Computed ionisation energy, band gap and electron affinity for films that contain tantalum

The table lists the ionisation energy, band gap and electron affinity of 8 films that contain tantalum, calculated with PBE0@PBE in GPAW 26.7.0. Prior relaxation of the structures used PBEsol.

```
crystal           crystal structure    film  ionisation energy (eV)  band gap (eV)  electron affinity (eV)
NaTaO3(11-20)                   R3c   5.5 Å                   7.332            6.4                   0.972
LaTaO4(010)                    C2/c  17.1 Å                   8.486            6.5                   2.010
TaAlO4(010)                    Pbcn   5.6 Å                   9.162            7.1                   2.094
Ta2O5(010)                     Pmmn   6.5 Å                   7.203            4.5                   2.743
Li2TaNbO6(11-20)                R-3  10.3 Å                   8.570            5.8                   2.820
LiTaO3(11-20)                   R3c   7.7 Å                   8.599            5.7                   2.928
TaAgO3(11-20)                  R-3c   8.2 Å                   7.372            4.3                   3.060
TaNO(001)                    P2_1/c   7.7 Å                   8.033            3.8                   4.196
```

With 7.1 eV, TaAlO4(010) shows the largest band gap. TaNO(001) shows the smallest, with 3.8 eV. A larger electron affinity mostly goes with a smaller band gap. TaAlO4(010) departs from this trend: its electron affinity of 2.094 eV exceeds the 0.972 eV of NaTaO3(11-20), yet its band gap of 7.1 eV is larger than the 6.4 eV of NaTaO3(11-20).